This table covers 16 point defects in crystals that contain nickel. The columns give distance to the site's neighbours and change in volume per atom, calculated with EAM in LAMMPS 22 Jul 2025.

| crystal | crystal structure | defect | mean distance to neighbours (Å) | change in volume (%) |
|---|---|---|---|---|
| Fe4Co3Ni | P4/mmm | 8.33% Cu | 2.475 | 0.42 |
| Ni | fcc | Pt-doped, cell of 27 atoms | 2.514 | 0.46 |
| FeCoNi | P3m1 | Pt-doped, cell of 27 atoms | 2.534 | 0.32 |
| Fe3Co2Ni7 | Pmm2 | 14.3% Pt | 2.543 | 1.38 |
| Fe4CoNi3 | Cmmm | 8.33% Pt | 2.547 | 0.26 |
| FeNi6Pt | Fm-3m | Ag-doped, cell of 32 atoms | 2.550 | 1.79 |
| FeCo2Ni | Cmmm | 25% Al | 2.560 | 2.45 |
| Fe3CoNi8 | Pmmm | 6.25% Au | 2.561 | 2.14 |
| FeNi3 | Cu3Au type | 25% Ti | 2.562 | 2.03 |
| Fe3Co4Ni5 | Pm | 10% Au | 2.567 | 2.12 |
| Fe2Co3Ni3 | Pmmm | Au-doped, cell of 32 atoms | 2.568 | 1.59 |
| FeNiPt | P3m1 | 11.1% Cu | 2.569 | -1.34 |
| FeNiPt2 | P4/mmm | 12.5% Co | 2.623 | 0.00 |
| CoNiPt2 | Cmmm | 25% Fe | 2.623 | -0.11 |
| NiPd | C2/m | 12.5% Ag | 2.695 | 3.05 |
| ZrNi5 | F-43m | Au-doped, cell of 24 atoms | 2.828 | 2.51 |

The change in volume per atom is largest for NiPd with 12.5% Ag (3.05 %) and smallest for FeNiPt with 11.1% Cu (-1.34 %). Here the distance to the site's neighbours says little about the change in volume per atom. No clear trend is seen. The distance to the site's neighbours is almost equal for FeNi3 with 25% Ti (2.562 Å) and FeNiPt with 11.1% Cu (2.569 Å). The change in volume per atom is not: 2.03 % for FeNi3 with 25% Ti, -1.34 % for FeNiPt with 11.1% Cu. Split the table by whether the crystals contain platinum. The 4 that do have a mean change in volume per atom of 0.08 %. The others have a mean of 1.56 %.